## Calculated band gap and formation energy of crystals that contain cadmium

The band gap and formation energy shown here for 13 crystals that contain cadmium were not measured but calculated, with PBEsol as implemented in GPAW.

```
crystal                band gap (eV)  formation energy (eV/atom)
Li2CdSi (P-6m2)                0.000                       0.287
AlCdHgPd (Pm)                  0.000                      -0.267
Cd2SnPb5Te6Se2 (Fmmm)          0.000                      -0.349
Cd3TeSe2 (I4/mmm)              0.000                      -0.377
Cd4TeSe3 (Pm-3m)               0.000                      -0.388
CdAg2SiS4 (I-42m)              0.923                      -0.458
CdSnPbS3 (I4mm)                0.000                      -0.503
GaCdCuS3 (Cc)                  0.332                      -0.598
MgCdTeS (P3m1)                 0.575                      -0.730
Mg2Cd2HgSe4S (Pm)              0.490                      -0.772
MgCdSeS (I2_12_12_1)           1.704                      -0.954
Li2CdSiS4 (I-42m)              2.532                      -0.986
Na6CdBr8 (Fm-3m)               3.341                      -1.555
```

The highest formation energy in the table was found for Li2CdSi (0.287 eV/atom), the lowest for Na6CdBr8 (-1.555 eV/atom). Crystals with a higher formation energy generally had a smaller band gap. This did not hold for CdAg2SiS4 and GaCdCuS3. The formation energy of CdAg2SiS4, -0.458 eV/atom, exceeded that of GaCdCuS3, -0.598 eV/atom, but the band gap of CdAg2SiS4 was larger, at 0.923 eV against 0.332 eV.